**Crystals that contain selenium: calculated elastic constant C44 and elastic constant C33**

For 19 crystals that contain selenium, the table gives the elastic constant C44 and elastic constant C33. These values come from calculations with PET-OMat-S+D3(BJ), carried out in UPET.

```
crystal      structure  C44 (GPa)  C33 (GPa)
SnSeS            P-3m1        8.0         18
GeSn3Se4S4        P3m1        9.1         31
InBi3Te3Se3        R3m        9.5         43
In8TeSe6S          R3m       10.3         34
In2Se2S          P-3m1       10.4         48
Ga4TeSe2S          R3m       10.6         37
GeSnSeS3          P3m1       11.0         39
HgCdSe2            R3m       11.8         76
Hg2SeS            P3m1       12.8         83
SiSe2        CdI2 type       13.0         62
Zn3CdTe2Se2       P3m1       14.2         99
ZrSeS             P3m1       15.3         49
Mg5Te4Se           I-4       16.3         47
Mo4Te3Se4S        P3m1       16.8         69
ZrSe2        CdI2 type       19.1         61
Zn3Cd2SeS4         R3m       19.1        119
ZnHg2Se3         I-4m2       24.7         66
BiSbSe2           P3m1       24.8         43
Ca6SeS5          P-62m       39.4        137
```

The elastic constant C44 and the elastic constant C33 tend to move together. A higher elastic constant C44 usually comes with a higher elastic constant C33, but not in every case. The tendency does not always hold. For BiSbSe2 the elastic constant C44 is 24.8 GPa, for Hg2SeS it is 12.8 GPa. The elastic constant C33 of BiSbSe2 is 43 GPa, which is lower than the 83 GPa of Hg2SeS.

Among the crystals, 3 contain tin. Their mean elastic constant C44 is 9.4 GPa, whereas that of the others is 16.8 GPa. Of all the crystals listed, Ca6SeS5 has the highest elastic constant C44 (39.4 GPa) and SnSeS the lowest (8.0 GPa).